**Computed volume per atom and band gap in crystals that contain oxygen**

Using SIESTA with AM05, I calculated the volume per atom and band gap of 11 crystals that contain oxygen, as listed below. The mean atomic mass did not need a calculation and simply followed from the chemical formula.

| crystal | mean atomic mass (u) | volume per atom (Å³) | band gap (eV) |
|---|---|---|---|
| Ca2TiSnO6 (P4/mmm) | 34.27 | 12.36 | 1.89 |
| ZrO2 (fluorite) | 41.07 | 10.90 | 3.26 |
| GeSnO4 (Pnc2) | 42.56 | 10.81 | 0.94 |
| AlWO4 (Cmmm) | 45.80 | 9.96 | 0.00 |
| LiTaO3 (P4/mbm) | 47.18 | 11.34 | 2.27 |
| BaSb2O6 (P-31m) | 52.98 | 16.28 | 2.68 |
| SiGePb2O8 (Pm) | 53.59 | 11.58 | 0.30 |
| NbO (Pm-3m) | 54.45 | 12.29 | 0.00 |
| Sr2WO4 (I4/mmm) | 60.44 | 14.05 | 0.00 |
| NbSnPb2O6 (P4/mmm) | 72.20 | 13.90 | 0.00 |
| TaRuPb2O6 (Pmm2) | 79.24 | 12.81 | 0.00 |

Crystals with a larger band gap mostly had a lower mean atomic mass. BaSb2O6 and GeSnO4 did not fit this. The band gap of BaSb2O6 was larger (2.68 eV against 0.94 eV), but its mean atomic mass was higher, 52.98 u against 42.56 u.